Computed minimum direct gaps of crystals of space group Cc

The following table covers 10 crystals of space group Cc. It shows their calculated minimum direct gaps, obtained with HSE06 in the unnamed plane-wave code. A different method, PBE, was used to relax the structures first. The mean atomic mass is not a calculated result. It follows directly from the formula of each crystal.

| crystal | minimum direct gap (eV) | mean atomic mass (u) |
|---|---|---|
| Lu4NbAlO10 | 5.12 | 61.23 |
| Lu4NbGaO10 | 5.07 | 63.91 |
| Si3Ge3N8 | 4.67 | 29.59 |
| Lu4NbInO10 | 4.54 | 66.72 |
| Hf3Ge3N8 | 3.52 | 61.82 |
| Li2GeS3 | 3.47 | 30.45 |
| Au2BiSbS4 | 2.34 | 106.61 |
| Ge3Sn3N8 | 2.29 | 49.01 |
| Ag2GeS3 | 1.29 | 64.09 |
| Cu2GeS3 | 0.95 | 49.32 |

For the minimum direct gap, the two ends of the range are Lu4NbAlO10 and Cu2GeS3. Lu4NbAlO10 sits at the top with 5.12 eV, and Cu2GeS3 sits at the bottom with 0.95 eV. We find no clear trend connecting minimum direct gap and mean atomic mass for these crystals. The series Lu4NbAlO10 5.12 eV, Lu4NbGaO10 5.07 eV, Lu4NbInO10 4.54 eV follows one element down its group. Step by step, the minimum direct gap falls. Hf3Ge3N8 and Li2GeS3 have nearly the same minimum direct gap, 3.52 eV and 3.47 eV. Their values of mean atomic mass, however, differ clearly: 61.82 u against 30.45 u. It helps to look at a subset. Among the crystals, 3 contain niobium. Their mean minimum direct gap is 4.91 eV, against 2.65 eV for the remaining ones.